## Volume per atom, minimum direct gap and density of crystals that contain oxygen

I run WC calculations in SIESTA for 11 crystals that contain oxygen, and the table shows the resulting volume per atom, minimum direct gap and density.

| crystal | volume per atom (Å³) | minimum direct gap (eV) | density (g/cm³) |
|---|---|---|---|
| BaSrO2 (P4/mmm) | 19.052 | 2.1 | 5.599 |
| Sr2SnO4 (Cmce) | 15.067 | 2.7 | 5.636 |
| ZnGeO2 (Pmc2_1) | 14.665 | 2.0 | 4.812 |
| HfPbO3 (R3m) | 14.131 | 2.8 | 10.193 |
| BaCaHf2O6 (Fm-3m) | 13.968 | 3.5 | 7.494 |
| SiO2 (P3_121) | 12.266 | 6.1 | 2.711 |
| NaNbO3 (R3c) | 12.019 | 2.4 | 4.529 |
| NaCO2 (P2_1/c) | 11.882 | 3.4 | 2.341 |
| Hf2GeSnO8 (Cmm2) | 11.794 | 2.1 | 7.935 |
| HfTiO4 (P2_1/c) | 11.351 | 2.1 | 7.079 |
| Ti3GeO8 (Immm) | 10.252 | 1.2 | 4.646 |

Of all the crystals here, SiO2 comes out with the largest minimum direct gap (6.1 eV), while Ti3GeO8 has the smallest (1.2 eV). Sorting by minimum direct gap does not bring the volume per atom into any clear order in this set.